Listed below are 8 crystals that contain tin with their volume per atom and formation energy, as computed with r2SCAN in VASP 6.6.1. The mean atomic mass is determined by the formula and requires no calculation.

```
crystal      structure  volume per atom (Å³)  formation energy (eV/atom)  mean atomic mass (u)
Cd2Sn2Bi3Sb         C2                37.334                      0.0126                   151
Si5GeSn2          Amm2                23.721                      0.0976                    56
TiSnO3            I4/m                14.386                     -2.5425                    43
Ca2TiSnO6        Fm-3m                12.254                     -2.8910                    34
GeSnTe2         P4/mmm                29.552                     -0.0981                   112
SnGeSiC           Pmm2                18.061                      0.4448                    58
InAuSn2          P-6m2                25.960                     -0.0182                   137
GeSn4Te3S2        I4mm                28.985                     -0.2210                    99
```

The volume per atom is largest for Cd2Sn2Bi3Sb, at 37.334 Å³, and smallest for Ca2TiSnO6, at 12.254 Å³. Where the volume per atom is larger, the mean atomic mass is mostly higher too. Contrary to this tendency, the mean atomic mass of Si5GeSn2 (56 u) is lower than that of SnGeSiC (58 u), even though the volume per atom of Si5GeSn2 (23.721 Å³) is larger than that of SnGeSiC (18.061 Å³).